The band gap, ionisation energy and electron affinity of 10 films with (010) faces that contain nitrogen have been calculated with PBE, using CP2K. The results are collected in the following table. Prior to these calculations, all structures were relaxed with PBEsol.

```
crystal         crystal structure    film  band gap (eV)  ionisation energy (eV)  electron affinity (eV)
GaAl3N4(010)                   Cm   7.8 Å           2.53                    5.67                    3.14
Ge2N2O(010)                    Cc   5.4 Å           2.45                    6.89                    4.45
AlGa2N3(010)                 Imm2  18.9 Å           2.15                    5.85                    3.70
SrTaNO2(010)               Pmc2_1  17.2 Å           1.60                    5.58                    3.98
Ge2SiN4(010)               P2_1/m   6.0 Å           1.48                    6.23                    4.75
Ga2AsN(010)                    Cm  16.0 Å           1.04                    5.10                    4.05
YSc2In2N5(010)               Immm   9.3 Å           0.94                    3.97                    3.03
Lu3InN4(010)                 C2/m   6.7 Å           0.68                    3.67                    2.99
Al3Ga2P4N(010)                 Cm   5.6 Å           0.65                    5.58                    4.93
AlIn2N3(010)                 Imm2   5.1 Å           0.27                    4.65                    4.39
```

- Where the band gap is larger, the ionisation energy is mostly higher too.
- One exception is given by GaAl3N4(010), whose band gap (2.53 eV) is larger than that of Ge2SiN4(010) (1.48 eV) while its ionisation energy (5.67 eV) is lower than that of Ge2SiN4(010) (6.23 eV).
- YSc2In2N5(010) and Al3Ga2P4N(010) also depart from the tendency. Although a larger band gap is obtained for YSc2In2N5(010) (0.94 eV, compared with 0.65 eV for Al3Ga2P4N(010)), its ionisation energy of 3.97 eV is lower than the 5.58 eV found for Al3Ga2P4N(010).
- For Ge2N2O(010) an ionisation energy of 6.89 eV was obtained, the highest in the set, and for Lu3InN4(010) one of 3.67 eV, the lowest.
- For the 3 entries that contain indium, the mean ionisation energy comes to 4.10 eV. The other entries give a mean of 5.84 eV.